Exercise: electron affinity, ionisation energy and band gap across films that contain tin

The table below lists the calculated electron affinity, ionisation energy and band gap of 13 films that contain tin, obtained with LAK in VASP. The crystal structures used here had previously been relaxed with r2SCAN.

| crystal | crystal structure | film | electron affinity (eV) | ionisation energy (eV) | band gap (eV) |
|---|---|---|---|---|---|
| Ge2SnO6(001) | C2/c | 7.9 Å | 5.80 | 7.50 | 1.70 |
| GeSnTeSe(11-20) | R3m | 6.3 Å | 4.05 | 4.82 | 0.76 |
| PtSnSe(001) | P2_13 | 6.4 Å | 4.46 | 5.40 | 0.94 |
| HfSnS4(110) | Imma | 10.3 Å | 4.93 | 6.54 | 1.61 |
| SnPbTeSe(100) | P4/nmm | 6.6 Å | 3.91 | 4.24 | 0.33 |
| Ge2SnTe2Se(11-20) | P3m1 | 4.2 Å | 3.84 | 4.90 | 1.06 |
| SnSeS(110) | Imma | 8.0 Å | 4.89 | 6.09 | 1.20 |
| SnSe(001) | rock salt | 9.0 Å | 3.50 | 4.04 | 0.54 |
| Si3Sn(11-20) | P3m1 | 4.0 Å, H-capped | 2.44 | 5.71 | 3.27 |
| HfSnO4(110) | I4_1md | 4.8 Å | 5.21 | 8.17 | 2.96 |
| SnPbTe2(110) | P4/mmm | 12.7 Å | 3.35 | 4.09 | 0.73 |
| SnSiO4(010) | Cmmm | 16.1 Å | 5.09 | 7.43 | 2.34 |
| SnO2(001) | Fd-3m | 4.5 Å | 4.80 | 6.59 | 1.79 |

- Ionisation energy and band gap tend to move together here, a higher ionisation energy mostly coming with a larger band gap.
- Against the tendency, Ge2SnO6(001) combines a higher ionisation energy than Si3Sn(11-20) (7.50 eV against 5.71 eV) with a band gap that is smaller (1.70 eV against 3.27 eV).
- Of all entries, Si3Sn(11-20) shows the largest band gap (3.27 eV), while SnPbTeSe(100) shows the smallest (0.33 eV).